**Films with (001) faces compared by net spin moment per atom, work function and density of states near the Fermi level**

Below are 13 films with (001) faces with their net spin moment per atom, work function and density of states near the Fermi level, as calculated using CP2K 2026.2 with LDA. Before these calculations, all structures were relaxed using PBEsol.

\begin{tabular}{lrrrrr}
\hline
crystal & crystal structure & film & net moment per atom (μB) & work function (eV) & DOS within 0.2 eV of the Fermi level (states/eV per atom) \\
\hline
Fe(001) & bcc & 4.3 Å & 2.8 & 3.398 & 1.2 \\
Fe2Co(001) & Fmmm & 11.9 Å & 2.4 & 4.567 & 0.8 \\
MnFe2Ni3(001) & P2/m & 6.1 Å & 1.8 & 4.923 & 1.1 \\
MgFe2O3(001) & I4/mmm & 6.4 Å & 1.3 & 3.166 & 0.8 \\
MnGe(001) & P2\_13 & 9.4 Å & 1.1 & 4.193 & 0.7 \\
FeGe(001) & P2\_13 & 4.6 Å & 1.0 & 4.592 & 0.9 \\
FeB(001) & Pnma & 4.0 Å & 1.0 & 4.941 & 0.4 \\
Fe4B3(001) & C2/c & 11.1 Å & 1.0 & 4.673 & 0.6 \\
Ni(001) & fcc & 5.2 Å & 0.7 & 5.064 & 1.6 \\
CoCu2(001) & I4/mmm & 11.0 Å & 0.6 & 4.959 & 0.9 \\
CrB(001) & Cmcm & 4.3 Å & 0.3 & 4.758 & 0.8 \\
FeB4(001) & Pnnm & 9.0 Å & 0.1 & 5.648 & 0.3 \\
Co3Se4(001) & C2/m & 10.6 Å & 0.0 & 5.031 & 0.9 \\
\hline
\end{tabular}

By and large, net spin moment per atom decreases as work function increases across these crystals. Against the tendency, MnFe2Ni3(001) shows a larger work function than FeGe(001) (4.923 eV vs. 4.592 eV), while its net spin moment per atom is larger (1.8 μB vs. 1.0 μB). Likewise, Fe2Co(001) shows a larger work function than MgFe2O3(001) (4.567 eV vs. 3.166 eV), while its net spin moment per atom is larger (2.4 μB vs. 1.3 μB).